For 17 crystals of space group Pmm2, the formation energy, density of states near the Fermi level, mean nearest-neighbour distance and density were calculated with PBEsol, using VASP 6.6.1, and the results are collected in the following table.

| crystal | formation energy (eV/atom) | DOS within 0.2 eV of the Fermi level (states/eV per atom) | mean nearest-neighbour distance (Å) | density (g/cm³) |
|---|---|---|---|---|
| Si5C3 | 0.4953 | 0.246 | 1.9360 | 2.875 |
| ZnPbSbP | 0.1060 | 0.161 | 2.5173 | 6.359 |
| Cu3Au | 0.0044 | 0.308 | 2.5712 | 12.415 |
| AgAu2Sn | −0.0903 | 0.283 | 2.9005 | 14.035 |
| VMnNi6 | −0.1593 | 0.855 | 2.4601 | 8.861 |
| Zn2Cd3Pt3 | −0.1989 | 0.396 | 2.7805 | 13.538 |
| Na2Mg2SiSe | −0.2907 | 0.230 | 2.7561 | 2.087 |
| TaV3Si3Ge | −0.2941 | 0.650 | 2.4754 | 7.444 |
| ZrTa3Si4 | −0.3710 | 0.449 | 2.6454 | 9.596 |
| Zn3Ga2Pt3 | −0.3839 | 0.319 | 2.6353 | 13.182 |
| La2Al3In | −0.4763 | 0.533 | 2.8790 | 5.394 |
| Al4SbP2N | −0.4923 | 0.115 | 2.1804 | 3.389 |
| BaCaAu2Si2 | −0.6024 | 0.565 | 2.7285 | 7.164 |
| Sc2GaAuGe2 | −0.6140 | 0.456 | 2.6247 | 7.909 |
| Al4Ni2CuIr | −0.6328 | 0.288 | 2.4869 | 7.994 |
| Al4Ni2PtIr | −0.7995 | 0.342 | 2.4931 | 9.892 |
| CsGaTeO | −1.0165 | 0.188 | 2.3734 | 4.993 |

The highest formation energy in the table is found for Si5C3, at 0.4953 eV/atom, and the lowest formation energy for CsGaTeO, at −1.0165 eV/atom. When the formation energy is compared with the density of states near the Fermi level, no consistent pattern is found for these crystals. With formation energy values of −0.2907 eV/atom and −0.2941 eV/atom, Na2Mg2SiSe and TaV3Si3Ge are nearly matched, but the density of states near the Fermi level of Na2Mg2SiSe (0.230 states/eV per atom) differs clearly from that of TaV3Si3Ge (0.650 states/eV per atom).